# Elastic constant C12 and density across crystals that contain magnesium

11 crystals that contain magnesium listed. Their elastic constant C12 and density were calculated with MACE-MPA-0, run in MACE. Mean atomic mass is not a calculated result. It follows from the formula.

```
crystal              mean atomic mass (u)  C12 (GPa)  density (g/cm³)
Sr2Li2Mg2O5 (P-3m1)                    29      78.55             3.96
MgZn5Se6 (R3)                          69      43.82             4.69
Mg3ZnSe4 (P-6m2)                       57      55.74             3.81
MgTi4CdO8 (F-43m)                      33     136.61             4.63
LiMgPdSn (F-43m)                       64      61.85             6.17
MgZn2Cu2O5 (R3m)                       36     106.71             4.95
MgTl2N2 (R-3m)                         92      64.03             9.52
PrMgCd2 (Heusler)                      98      34.84             6.47
MgZn2Cd2Te5 (R3m)                     102      27.74             5.04
CaMgSi2O6 (R-3)                        22      93.39             3.12
MgPb6Se7 (R-3m)                       130      30.29             7.49
```

Mean atomic mass and elastic constant C12 tend to move in opposite directions here. There are exceptions. Not all pairs follow. For MgTi4CdO8, mean atomic mass is 33 u and elastic constant C12 is 136.61 GPa. For CaMgSi2O6, mean atomic mass is 22 u and elastic constant C12 is 93.39 GPa. So the higher mean atomic mass comes with the higher elastic constant C12 here. A further exception is MgZn2Cu2O5 versus Sr2Li2Mg2O5. MgZn2Cu2O5 has mean atomic mass 36 u and elastic constant C12 106.71 GPa. Sr2Li2Mg2O5 has mean atomic mass 29 u and elastic constant C12 78.55 GPa. The higher mean atomic mass goes with the higher elastic constant C12 here too. Largest value of elastic constant C12 is for MgTi4CdO8 (136.61 GPa). Smallest is for MgZn2Cd2Te5 (27.74 GPa). 4 crystals contain oxygen. Their mean elastic constant C12 is 103.81 GPa. The others average 45.47 GPa.